The table lists the minimum direct gap and effective electron mass of 8 crystals of space group Fm-3m that contain chlorine, calculated with GLLB-SC in GPAW. Structural relaxation preceded these calculations and was carried out with PBEsol. Unlike the other columns, the mean atomic mass follows directly from the formula.

```
crystal     mean atomic mass (u)  minimum direct gap (eV)  electron mass (mₑ)
Cs2CuBiCl6                 75.10                     3.39                 0.4
Cs2PtCl6                   74.84                     3.59                 1.0
Cs2TeCl6                   67.35                     4.30                 0.7
Cs2SnCl6                   66.36                     5.00                 0.7
Cs2NaInCl6                 61.63                     5.94                 0.6
Cs2LiYCl6                  57.44                     8.43                 1.2
Cs2NaYCl6                  59.04                     8.76                 1.3
Cs2KYCl6                   60.65                     9.03                 1.3
```

The 3 crystals that contain yttrium have a mean effective electron mass of 1.3 mₑ, the others one of 0.7 mₑ. The effective electron mass is mostly larger where the minimum direct gap is larger, though not in every case. The tendency does not hold for Cs2NaInCl6 and Cs2PtCl6. The minimum direct gap of Cs2NaInCl6 is larger, 5.94 eV against 3.59 eV, but its effective electron mass, 0.6 mₑ, is smaller than that of Cs2PtCl6, 1.0 mₑ.